# A comparison of density of states near the Fermi level and work function in films with (010) faces that contain silicon

Listed below are the density of states near the Fermi level and work function of 10 films with (010) faces that contain silicon, as obtained from calculations at the PW91 level with Quantum ESPRESSO. The crystal structures used in these calculations had previously been relaxed with PBEsol.

| crystal | crystal structure | film | DOS within 0.2 eV of the Fermi level (states/eV per atom) | work function (eV) |
|---|---|---|---|---|
| TiSi(010) | – | 8 Å, Ti at the surface | 0.85 | 3.6 |
| TiVSi4(010) | Amm2 | 3.5 Å | 1.21 | 4.6 |
| Ti2SiGe(010) | C2/m | 3.6 Å | 1.36 | 3.8 |
| HfTiSi2(010) | P2_1/m | 9.2 Å | 0.48 | 3.7 |
| ZrSi(010) | Pnma | 7.5 Å | 0.47 | 3.6 |
| Ni2PdPtSi4(010) | – | 12 Å, Pt at the surface | 0.48 | 4.7 |
| TiTaSi2(010) | – | 8 Å, Ta at the surface | 0.68 | 4.0 |
| ZrTiSi2(010) | P2_1/m | 3.7 Å | 0.72 | 4.0 |
| TiNbSi2(010) | – | 8 Å, Nb at the surface | 0.79 | 3.8 |
| NiPdSi2(010) | – | 12 Å, Pd at the surface | 0.45 | 4.3 |

Ti2SiGe(010) shows the highest density of states near the Fermi level in the set, 1.36 states/eV per atom, while the lowest density of states near the Fermi level, 0.45 states/eV per atom, is found for NiPdSi2(010). For the crystals listed, work function and density of states near the Fermi level appear to be unrelated, at least in any clear way. Taking separately the 7 crystals that contain titanium, one finds a mean density of states near the Fermi level of 0.87 states/eV per atom for them and of 0.47 states/eV per atom for the rest.